# Results for crystals of four elements: volume per atom, formation energy, net spin moment per atom outside the frozen 4f shells and band gap on the k-point mesh

For 6 crystals of four elements, the table shows volume per atom, formation energy, net spin moment per atom outside the frozen 4f shells and band gap on the k-point mesh. These are results of PBE+U calculations run in VASP 6.6.1. Zero stands for any gap under 0.1 eV.

| crystal | volume per atom (Å³) | formation energy (eV/atom) | net moment per atom, without frozen 4f (μB) | gap on the k-point mesh (eV) |
|---|---|---|---|---|
| HoCrTeO6 (P-31c) | 12.6 | −2.55 | 0.33 | 2.6 |
| Ba2Pr2Co4O11 (I4/mmm) | 12.8 | −2.34 | 0.63 | 0.4 |
| Nd2EuMn11B4 (P6/mmm) | 13.6 | −0.07 | 0.34 | 0.0 |
| Eu2TmTaO6 (Fm-3m) | 14.5 | −3.56 | 1.40 | 2.2 |
| GdTbMg8Au2 (Cmmm) | 23.5 | −0.34 | 0.00 | 0.0 |
| Gd8Ho4Fe2Hg3 (I4/mmm) | 27.6 | −0.17 | 3.44 | 0.0 |

Broadly, as the band gap on the k-point mesh rises here, the formation energy falls. One exception: HoCrTeO6 has a larger band gap on the k-point mesh than Eu2TmTaO6, 2.6 eV against 2.2 eV, but a higher formation energy, −2.55 eV/atom against −3.56 eV/atom. Taking the 3 crystals that contain oxygen, the band gap on the k-point mesh averages 1.7 eV, against 0.0 eV for the remainder.